The values in the table are computed ones: the lattice parameter c and formation energy of 6 crystals of space group Cmmm that contain tin, from LAK runs in VASP 6.6.1. We list the mean atomic mass as well, but it is fixed by the formula and not computed in these runs.

```
crystal,c (Å),mean atomic mass (u),formation energy (eV/atom)
SnSiO4,2.968,35,-2.268
GeSnO4,3.066,43,-1.916
GeSnS4,3.614,53,-0.172
GeSnSe4,3.858,85,0.021
Co2IrSn3,4.312,111,0.097
CoIr2Sn3,4.350,133,-0.050
```

Here the lattice parameter c and the mean atomic mass put the crystals in precisely the same order. Among these crystals, SnSiO4 has the smallest lattice parameter c, 2.968 Å, while CoIr2Sn3 has the largest lattice parameter c, 4.350 Å.